The table lists 11 crystals of space group R-3m with their density, formation energy and volume per atom, calculated with PET-MAD-S 1.6 in UPET. The mean atomic mass was obtained from the chemical formula rather than from the calculations.

| crystal | density (g/cm³) | mean atomic mass (u) | formation energy (eV/atom) | volume per atom (Å³) |
|---|---|---|---|---|
| TaW | 17.4 | 182.4 | 0.3850 | 17.43 |
| AuSn | 11.3 | 157.8 | -0.0452 | 23.13 |
| La2GaAu4Sb | 11.3 | 157.1 | -0.7210 | 23.04 |
| TiZn2AuPd4 | 11.0 | 100.2 | -0.5004 | 15.06 |
| CuPd | 10.6 | 85.0 | -0.0901 | 13.37 |
| Mo2N | 9.6 | 68.6 | -0.3867 | 11.92 |
| GaPb | 8.8 | 138.5 | 0.2118 | 26.20 |
| Sn4As3 | 6.5 | 99.9 | -0.0496 | 25.59 |
| Sr2BrN | 4.5 | 67.3 | -1.5949 | 24.63 |
| BaSr4 | 2.8 | 97.6 | 0.0113 | 57.54 |
| Ca6As3P | 2.6 | 49.6 | -1.0852 | 31.79 |

Crystals with a higher density mostly have a smaller volume per atom. The tendency does not hold for AuSn and Mo2N. Although AuSn has the higher density, 11.3 g/cm³ compared with 9.6 g/cm³, its volume per atom of 23.13 Å³ is larger than the 11.92 Å³ of Mo2N. Why is AuSn denser than Mo2N when its atoms occupy more space? The mean atomic mass of AuSn, 157.8 u, is higher than the 68.6 u of Mo2N, and since density is mass over volume per atom, this difference decides the comparison. La2GaAu4Sb and CuPd form a further exception: La2GaAu4Sb has the higher density (11.3 g/cm³ against 10.6 g/cm³), yet its volume per atom of 23.04 Å³ is larger than the 13.37 Å³ of CuPd. Heavier atoms make La2GaAu4Sb denser than CuPd. The mean atomic mass is 157.1 u for La2GaAu4Sb and 85.0 u for CuPd, and this more than offsets the larger volume per atom of La2GaAu4Sb. Of all entries, BaSr4 has the largest volume per atom (57.54 Å³) and Mo2N has the smallest (11.92 Å³).